### Minimum direct gap, electron affinity, mean nearest-neighbour distance and ionisation energy for films that contain nitrogen

Here we look at 12 films that contain nitrogen. For each one, the table gives the minimum direct gap, electron affinity, mean nearest-neighbour distance and ionisation energy, calculated with PBEsol using the unnamed code.

| crystal | crystal structure | film | minimum direct gap (eV) | electron affinity (eV) | mean nearest-neighbour distance (Å) | ionisation energy (eV) |
|---|---|---|---|---|---|---|
| Sn3N4(0001) | P6_3/m | 6.9 Å | 0.230 | 5.059 | 2.06 | 5.27 |
| In6PN5(10-10) | P31m | 16.4 Å | 0.272 | 4.763 | 2.16 | 5.03 |
| In4As2PN(11-20) | R3m | 10.2 Å | 0.398 | 4.604 | 2.41 | 5.00 |
| Al2In2P3N(11-20) | P3m1 | 9.6 Å | 0.844 | 4.459 | 2.26 | 5.30 |
| Ga4InN5(10-10) | – | 14 Å, In at the surface | 0.550 | 4.257 | 1.94 | 4.81 |
| Al3GaIn2N6(10-10) | – | 9 Å, In at the surface | 1.201 | 4.005 | 1.93 | 5.20 |
| In3P2N(11-20) | P3m1 | 3.9 Å | 1.679 | 3.855 | 2.27 | 5.50 |
| Al4PN3(11-20) | P3m1 | 4.9 Å | 1.587 | 3.719 | 1.90 | 5.11 |
| Si3As3N(0001) | P6_3/m | 3.8 Å | 2.166 | 3.695 | 2.06 | 5.79 |
| Y2ScGaN4(11-20) | R3m | 8.2 Å | 0.715 | 2.546 | 2.13 | 3.18 |
| SrN6(010) | Fddd | 5.7 Å | 3.953 | 1.987 | 1.37 | 5.83 |
| Sc2GaN3(100) | Cmc2_1 | 10.7 Å | 1.056 | 1.931 | 2.00 | 2.99 |

As a general tendency, the electron affinity is smaller where the minimum direct gap is larger. Here is one case that does not fit: the minimum direct gap is 1.201 eV for Al3GaIn2N6(10-10) and 0.715 eV for Y2ScGaN4(11-20), while the electron affinity is 4.005 eV for Al3GaIn2N6(10-10) and 2.546 eV for Y2ScGaN4(11-20), so Al3GaIn2N6(10-10) has the larger electron affinity of the two. The minimum direct gap runs from 0.230 eV for Sn3N4(0001) up to 3.953 eV for SrN6(010).